# Calculated change in volume per atom, distance to the site's neighbours and substitution energy across point defects in crystals that contain nitrogen

The values of change in volume per atom, distance to the site's neighbours and substitution energy in the table come from LDA calculations in VASP 6.6.1 on 12 point defects in crystals that contain nitrogen.

```
crystal	crystal structure	defect	change in volume (%)	mean distance to neighbours (Å)	substitution energy (eV)
YScN2	P3m1	Pb-doped, cell of 36 atoms	0.37	2.4385	6.14
Hf3CN2	P-3m1	P-doped, cell of 24 atoms	3.49	2.4027	1.72
ZrTiN2	R-3m	O-doped, cell of 32 atoms	0.10	2.2500	-1.77
GaAlN2	P-4m2	Si-doped, cell of 32 atoms	5.16	2.2458	7.28
HfTiN2	P4/mmm	Sn-doped, cell of 32 atoms	2.06	2.1949	6.34
HfNbCN	R3m	Ti-doped, cell of 28 atoms	-1.18	2.1930	0.28
TaNbVN3	P3m1	O-doped, cell of 24 atoms	0.20	2.1621	-1.16
In5BN6	P31m	Sn-doped, cell of 36 atoms	0.48	2.1565	0.61
LaNiBN	P4/nmm	Cu-doped, cell of 32 atoms	0.49	2.1461	0.95
Sc2Al2InN5	R3m	Co-doped, cell of 40 atoms	-0.71	2.0683	3.21
AlN	wurtzite	Ge-doped, cell of 36 atoms	1.56	2.0006	4.99
B2PN	R3m	C-doped, cell of 28 atoms	-4.99	1.6166	-0.92
```

At 5.16 %, the change in volume per atom of Si-doped GaAlN2 exceeds that of every other crystal here, and at -4.99 %, the change in volume per atom of C-doped B2PN falls below all the rest. A larger change in volume per atom tends to go with a higher substitution energy in this set.

An exception is P-doped Hf3CN2, whose change in volume per atom of 3.49 % is larger than that of Pb-doped YScN2 (0.37 %), while its substitution energy, 1.72 eV, is lower than that of Pb-doped YScN2, 6.14 eV. The comparison of Sn-doped In5BN6 with Co-doped Sc2Al2InN5 gives a further exception. With 0.48 % against -0.71 %, Sn-doped In5BN6 has the larger change in volume per atom, while its substitution energy of 0.61 eV is lower than the 3.21 eV of Co-doped Sc2Al2InN5. For the 3 crystals that contain boron, the mean change in volume per atom is -1.34 %, while the remaining crystals average 1.23 %.

The defects are neutral, and their energies refer to atoms exchanged with the pure elements.